In the following table I have gathered the bulk modulus, estimated Vickers hardness, Poisson's ratio and effective hole mass of 10 crystals that contain phosphorus, which were obtained from PBE calculations carried out in VASP 6.6.1.

| crystal | structure | bulk modulus (GPa) | estimated Vickers hardness (GPa) | Poisson's ratio | hole mass (mₑ) |
|---|---|---|---|---|---|
| Al2AsP | P2_1/m | 66.6 | 5.9 | 0.25 | 0.263 |
| Al3AsP2 | I-4m2 | 77.4 | 6.7 | 0.26 | 0.307 |
| Al4GaAs2P3 | Imm2 | 75.1 | 6.7 | 0.25 | 0.398 |
| Al3Ga2InP6 | Cm | 76.4 | 6.8 | 0.25 | 0.270 |
| Ga2AsP | P-4m2 | 68.4 | 6.9 | 0.23 | 0.120 |
| Ga3AsP2 | I-4m2 | 71.1 | 7.2 | 0.23 | 0.150 |
| GaP | wurtzite | 76.4 | 7.6 | 0.23 | 0.242 |
| Al2BAs2P | Imm2 | 85.6 | 8.2 | 0.24 | 0.254 |
| B3SbAsP | P3m1 | 124.2 | 16.8 | 0.15 | 0.252 |
| B4P3N | P-43m | 186.4 | 27.5 | 0.13 | 0.281 |

- The Poisson's ratio ranges from 0.13 for B4P3N, which has the lowest Poisson's ratio, up to 0.26 for Al3AsP2, which has the highest Poisson's ratio.
- The estimated Vickers hardness and the Poisson's ratio appear to be inversely linked, since a higher estimated Vickers hardness generally comes with a lower Poisson's ratio in this set.
- Not all crystals fit this pattern, as the case of Al2BAs2P and Ga2AsP shows: the estimated Vickers hardness of Al2BAs2P is higher (8.2 GPa against 6.9 GPa), while its Poisson's ratio is higher (0.24 against 0.23).
- A mean Poisson's ratio of 0.17 is found for the 3 crystals that contain boron, against 0.24 for all the others.

This type of calculation does not reveal whether each of these crystals can be made, and some of them have only been proposed on paper.